For 6 crystals that contain tellurium, the minimum optical phonon frequency, band gap and maximum zone-centre phonon frequency without LO shift were computed with PBE, using GPAW. The results are given in the table.

```
crystal	min. optical phonon at Γ (cm⁻¹)	band gap (eV)	max. phonon at Γ, no LO shift (cm⁻¹)
ScCuTe2 (R-3m)	-26	0.00	212.38
HgPbTeSe (R3m)	18	0.17	136.06
InAuTe2 (R3m)	25	0.00	164.53
NbTe4 (P4/mcc)	65	0.00	218.95
Pb2TeSe (P3m1)	30	1.10	113.46
TlSbTe2 (R-3m)	38	0.16	128.72
```

Crystals with a larger band gap mostly have a lower maximum zone-centre phonon frequency without LO shift, though this is a tendency and not a strict rule. HgPbTeSe and TlSbTe2 go against this trend. HgPbTeSe has the larger band gap of the two (0.17 eV against 0.16 eV), yet its maximum zone-centre phonon frequency without LO shift (136.06 cm⁻¹) is higher than that of TlSbTe2 (128.72 cm⁻¹). A word on the phonon frequencies listed here: by convention a negative value stands for an imaginary frequency, and any such value shows that the structure is unstable in this form.